For each of 10 crystals that contain titanium, the elastic constant C12, longitudinal speed of sound and maximum zone-centre phonon frequency without LO shift given in the table were obtained from SevenNet-l3i5 calculations carried out with SevenNet.

<table>
<tr><th>crystal</th><th>structure</th><th>C12 (GPa)</th><th>longitudinal speed of sound (km/s)</th><th>max. phonon at Γ, no LO shift (cm⁻¹)</th></tr>
<tr><td>Ca2TiVO6</td><td>P4/mmm</td><td>150.9</td><td>8.2</td><td>673</td></tr>
<tr><td>ZrTiNb2N4</td><td>P4mm</td><td>259.4</td><td>7.1</td><td>622</td></tr>
<tr><td>ZrHfTiN3</td><td>I4mm</td><td>208.5</td><td>6.9</td><td>586</td></tr>
<tr><td>Ti2MnFe</td><td>P4/mmm</td><td>169.4</td><td>6.7</td><td>324</td></tr>
<tr><td>Ti2MnCo</td><td>P4/mmm</td><td>169.3</td><td>6.5</td><td>267</td></tr>
<tr><td>LaTiAsO6</td><td>P312</td><td>117.2</td><td>6.4</td><td>662</td></tr>
<tr><td>TiNbC</td><td>P3m1</td><td>62.1</td><td>6.0</td><td>577</td></tr>
<tr><td>Sr2TiPbO6</td><td>Fm-3m</td><td>91.8</td><td>6.0</td><td>763</td></tr>
<tr><td>Ti2MnRu</td><td>P4/mmm</td><td>141.7</td><td>5.4</td><td>284</td></tr>
<tr><td>Ti3Ni2</td><td>P-3m1</td><td>108.9</td><td>5.0</td><td>233</td></tr>
</table>

The data suggest a general tendency: where the elastic constant C12 is higher, the longitudinal speed of sound is usually higher too. An exception is ZrHfTiN3. Its elastic constant C12 (208.5 GPa) is higher than that of Ca2TiVO6 (150.9 GPa), yet its longitudinal speed of sound, 6.9 km/s, is lower than the 8.2 km/s of Ca2TiVO6.